This page collects the calculated density and effective electron mass of 7 crystals of space group R3m, obtained with optB88-vdW in CP2K.

```
crystal      density (g/cm³)  electron mass (mₑ)
Ge4PbTe2Se3             5.88               0.222
MgGaInO4                5.33               0.229
AlGa4P5                 3.64               0.110
SrPbAsI                 5.74               0.317
Al7Sb2P5                3.00               0.354
KNbO3                   4.51               0.747
MoSe2                   6.53               0.675
```

The effective electron mass ranges from 0.110 mₑ for AlGa4P5 to 0.747 mₑ for KNbO3. The effective electron mass says little about the density in this set of crystals.